This table covers 11 films with (11-20) faces. For each of them it gives the band gap, ionisation energy and electron affinity. The values come from r2SCAN calculations run in VASP. The crystal structures had been relaxed with PBEsol before these calculations.

| crystal | crystal structure | film | band gap (eV) | ionisation energy (eV) | electron affinity (eV) |
|---|---|---|---|---|---|
| MgO2(11-20) | R-3m | 7.9 Å | 2.85 | 4.7 | 1.89 |
| SrCuSb(11-20) | P6_3/mmc | 4.5 Å | 1.33 | 3.9 | 2.62 |
| Si2GeSn(11-20) | P3m1 | 4.1 Å, H-capped | 2.82 | 5.7 | 2.84 |
| LiAgCl2(11-20) | R3m | 8.0 Å | 3.32 | 6.8 | 3.46 |
| Ga4InSbAs4(11-20) | R3m | 4.1 Å | 1.68 | 5.3 | 3.64 |
| MgCdSeS(11-20) | R3m | 8.3 Å | 2.65 | 6.4 | 3.70 |
| InAs(11-20) | wurtzite | 12.9 Å | 1.08 | 5.2 | 4.13 |
| GeSb2Se4(11-20) | R-3m | 7.6 Å | 0.83 | 5.0 | 4.14 |
| NiTeSe(11-20) | P3m1 | 3.7 Å | 0.15 | 4.4 | 4.29 |
| MoSi3C4(11-20) | P3m1 | 6.2 Å | 0.19 | 4.7 | 4.50 |
| In2PN(11-20) | R3m | 5.7 Å | 0.64 | 5.2 | 4.54 |

Sorted by electron affinity, the table starts with MgO2(11-20) at 1.89 eV. It ends with In2PN(11-20) at 4.54 eV. Crystals with a larger electron affinity mostly have a smaller band gap. Compare LiAgCl2(11-20) with SrCuSb(11-20). LiAgCl2(11-20) has the larger electron affinity of the two, 3.46 eV against 2.62 eV. Its band gap is still larger, 3.32 eV against 1.33 eV. This pair is an exception.